For 11 crystals of space group Pmmm, I ran r2SCAN calculations in VASP 6.6.1 and collected the formation energy and mean nearest-neighbour distance in the table below. The calculations do not produce the mean atomic mass. It is taken from the formula.

```
crystal     mean atomic mass (u)  formation energy (eV/atom)  mean nearest-neighbour distance (Å)
ZrHfTi2O8                     41                      -3.533                               2.0035
Sc3InN4                       38                      -1.620                               2.2584
YSc2InN4                      44                      -1.537                               2.3066
TiVSi2                        39                      -0.412                               2.5484
SiGeSn2Se8                    81                      -0.075                               2.5693
HfTi2V2Si3                    58                      -0.399                               2.5847
Ta3NbSi4                      94                      -0.254                               2.5863
Mg2Cd2TeS3                    62                      -0.974                               2.7042
Ta3NbW4                      171                      -0.072                               2.7772
Sn4TeSeS2                     93                      -0.312                               2.9783
Ba2AuSbTe4                   138                      -0.820                               3.2281
```

There is a tendency for the mean nearest-neighbour distance to be larger where the mean atomic mass is higher. Compare ZrHfTi2O8 with Sc3InN4: at 41 u against 38 u, the mean atomic mass of ZrHfTi2O8 is higher, while its mean nearest-neighbour distance of 2.0035 Å is smaller than the 2.2584 Å of Sc3InN4. The mean nearest-neighbour distance ranges from 2.0035 Å for ZrHfTi2O8 up to 3.2281 Å for Ba2AuSbTe4.